Table of maximum shift of a host atom, defect formation energy and maximum atomic spin moment for point defects in crystals that contain nitrogen

The values in the following table are maximum shift of a host atom, defect formation energy and maximum atomic spin moment for 6 point defects in crystals that contain nitrogen, all computed with PBE in VASP.

| crystal | crystal structure | defect | max. shift of a host atom (Å) | defect formation energy (eV) | max. spin moment of an atom (μB) |
|---|---|---|---|---|---|
| AlGaB4N6 | P3m1 | N vacancy (site 3 of 6), cell of 47 atoms | 0.3 | 4.863 | 0.11 |
| ScAlN2 | P3m1 | Sc interstitial, cell of 37 atoms | 1.4 | 4.198 | 0.16 |
| AlBN2 | P-4m2 | N vacancy, cell of 31 atoms | 0.3 | 3.947 | 0.14 |
| SiGe2Sn3N8 | Imm2 | N interstitial, cell of 29 atoms | 0.5 | 2.992 | 0.36 |
| YSc2Al2N5 | C2/m | H interstitial, cell of 31 atoms | 0.2 | 2.314 | 0.11 |
| ZrHfCrN3 | P3m1 | H interstitial, cell of 25 atoms | 0.1 | 1.529 | 2.10 |

Of all entries, the N vacancy in AlGaB4N6 shows the highest defect formation energy (4.863 eV) and the H interstitial in ZrHfCrN3 the lowest (1.529 eV). In most pairs of crystals, the one with the higher defect formation energy also has the larger maximum shift of a host atom. The N vacancy in AlGaB4N6 and the N interstitial in SiGe2Sn3N8 go against this tendency. The N vacancy in AlGaB4N6 has the higher defect formation energy (4.863 eV against 2.992 eV), yet its maximum shift of a host atom is smaller (0.3 Å against 0.5 Å). The defect energies are for neutral defects, with atoms exchanged with the pure elements.